This table gives 11 crystals of space group Pm that contain hydrogen with their volume per atom and band gap, calculated in VASP with PBEsol. The mean atomic mass column comes from the formula, not from the calculations. Measured band gaps are usually larger than those from PBEsol.

| crystal | volume per atom (Å³) | band gap (eV) | mean atomic mass (u) |
|---|---|---|---|
| Na2H2SO | 13.964 | 2.91 | 16.01 |
| NaLiH2S2 | 16.573 | 3.23 | 16.01 |
| ZnSiH2O4 | 7.344 | 3.26 | 19.93 |
| NaCuH2O2 | 9.420 | 0.62 | 20.09 |
| RbLiH2O2 | 13.722 | 2.99 | 21.07 |
| NaCuH2S2 | 15.639 | 1.50 | 25.45 |
| CdSnH2O4 | 10.085 | 1.05 | 37.14 |
| Sr2AlGaSi2H2 | 18.254 | 0.19 | 41.27 |
| NaAuH2O2 | 10.764 | 0.00 | 42.33 |
| KAuH2O2 | 12.838 | 0.00 | 45.01 |
| KAuH2S2 | 19.077 | 1.23 | 50.37 |

Mean atomic mass tends to be lower where band gap is larger. KAuH2S2 and Sr2AlGaSi2H2 go against this: KAuH2S2 has the larger band gap (1.23 eV against 0.19 eV) but the higher mean atomic mass (50.37 u against 41.27 u). Crystals that contain gold (3 of them) average 0.41 eV in band gap. The others average 1.97 eV.